Results on volume per atom and elastic constant C44 for crystals that contain silicon

So far, 15 crystals that contain silicon have been calculated with SevenNet-0 in SevenNet, and their volume per atom and elastic constant C44 are listed in the table.

| crystal | volume per atom (Å³) | C44 (GPa) |
|---|---|---|
| Mg2TiSiO6 (R3) | 9.783 | 71.07 |
| YTaSi2O8 (I-4) | 10.212 | 63.69 |
| Mg4SiSnO8 (F-43m) | 10.716 | 85.99 |
| TaInSi2O8 (I-4m2) | 10.941 | 66.65 |
| NbSiC2 (P-4m2) | 12.385 | 55.16 |
| CoRuSi4 (P4/mmm) | 13.935 | 37.08 |
| NiPtSi (I-4m2) | 14.240 | 32.68 |
| Ni3Si5Sb (P3m1) | 14.655 | 17.67 |
| Cd4SiGeO8 (I-4) | 14.750 | 32.79 |
| CoPd3Si8 (Pm-3m) | 15.550 | 18.80 |
| HfRhSi (P-62m) | 15.896 | 59.05 |
| HfCoSi (half-Heusler) | 16.046 | 47.79 |
| Zr3Ni2RuSi3 (P3m1) | 17.351 | 39.64 |
| HfTaIn2Si2 (P-3m1) | 19.017 | 0.09 |
| Y2Si3As4O3 (P-42_1m) | 20.622 | 18.48 |

Looking across the table, volume per atom tends to fall as elastic constant C44 rises, although the trend is not strict. For Zr3Ni2RuSi3 and Ni3Si5Sb, things go the other way: Zr3Ni2RuSi3 leads in elastic constant C44 with 39.64 GPa against 17.67 GPa, but its volume per atom is larger, at 17.351 Å³ compared with 14.655 Å³. Among these crystals, Y2Si3As4O3 has the largest volume per atom (20.622 Å³) and Mg2TiSiO6 the smallest (9.783 Å³).